Here we look at 7 crystals of space group I4/mmm that contain nickel. For each of them the table gives the net spin moment per atom, Fermi velocity and density of states near the Fermi level, calculated with r2SCAN in VASP 6.6.1. The crystal structures were relaxed beforehand with PBEsol, a different method from the one used for these values.

| crystal | net moment per atom (μB) | mean Fermi velocity (×10⁵ m/s) | DOS within 0.2 eV of the Fermi level (states/eV per atom) |
|---|---|---|---|
| Fe2Ni | 2.033 | 4.5 | 0.6 |
| Fe2CoNi | 1.944 | 3.3 | 0.9 |
| Fe2NiPt | 1.726 | 5.2 | 0.6 |
| Co2Ni | 1.445 | 3.8 | 0.8 |
| FeNi3 | 1.244 | 2.8 | 0.9 |
| MnGaNi2 | 1.100 | 6.3 | 0.4 |
| CoNi3 | 0.979 | 2.8 | 1.1 |

If we compare the Fermi velocity with the density of states near the Fermi level, we see a general tendency for a higher Fermi velocity to come with a lower density of states near the Fermi level. If we take the 3 crystals that contain cobalt, their mean density of states near the Fermi level is 0.9 states/eV per atom. For the remaining crystals it is 0.6 states/eV per atom. Among the crystals in the table, CoNi3 has the highest density of states near the Fermi level (1.1 states/eV per atom), and MnGaNi2 has the lowest density of states near the Fermi level (0.4 states/eV per atom).